# Crystals that contain tungsten compared by Fermi velocity and density of states near the Fermi level

The values below are calculated with PBE in Quantum ESPRESSO and cover the Fermi velocity and density of states near the Fermi level of 6 crystals that contain tungsten. The structures come from a prior relaxation with r2SCAN. The mean atomic mass is fixed by the formula and needs no calculation.

```
crystal  structure  mean Fermi velocity (×10⁵ m/s)  DOS within 0.2 eV of the Fermi level (states/eV per atom)  mean atomic mass (u)
WMo3          R-3m                            7.49                                                        0.6                117.92
ZrWC2        P-6m2                            5.03                                                        0.2                 74.77
ZrWGe2       P-6m2                            3.72                                                        0.9                105.08
Ru3W          R-3m                            3.15                                                        1.5                121.76
HfWN2        P-6m2                            2.83                                                        0.2                 97.59
TiWC          P3m1                            2.19                                                        0.3                 81.24
```

The Fermi velocity and the mean atomic mass show no clear relation in this table. WMo3 has the highest Fermi velocity in the table (7.49 ×10⁵ m/s), and TiWC has the lowest Fermi velocity (2.19 ×10⁵ m/s).